The entries in the table are the maximum gap near the Fermi level and change in volume per atom of 7 sulfur-doped crystals that contain nitrogen, computed with PBEsol in Quantum ESPRESSO.

```
crystal	crystal structure	defect	max. gap near the Fermi level (eV)	change in volume (%)
Al2GaN3	I4/mmm	S-doped, cell of 30 atoms	1.65	6.4
GaAl3N4	Pm-3m	S-doped, cell of 32 atoms	1.46	6.0
ScIn5N6	R3	S-doped, cell of 24 atoms	0.46	4.7
ScGa2InN4	Pm	S-doped, cell of 32 atoms	1.22	4.2
Sc2AlInN4	I4/mmm	S-doped, cell of 32 atoms	0.46	3.7
ZnSiN2	P3m1	S-doped, cell of 36 atoms	0.61	3.1
GaInN2	P3m1	S-doped, +1% biaxial strain in the (0001) plane, cell of 36 atoms	0.21	2.2
```

Of the crystals listed, S-doped Al2GaN3 has the largest maximum gap near the Fermi level, 1.65 eV, and S-doped GaInN2 the smallest, 0.21 eV. As a rule, though not always, a crystal with a larger change in volume per atom also has a larger maximum gap near the Fermi level.

S-doped ScIn5N6 and S-doped ZnSiN2 go against this trend. S-doped ScIn5N6 has the larger change in volume per atom of the two (4.7 % against 3.1 %), yet its maximum gap near the Fermi level, 0.46 eV, is smaller than that of S-doped ZnSiN2, 0.61 eV. Taking the 4 crystals that contain indium as one group and the rest as another, the mean maximum gap near the Fermi level comes to 0.59 eV and 1.24 eV.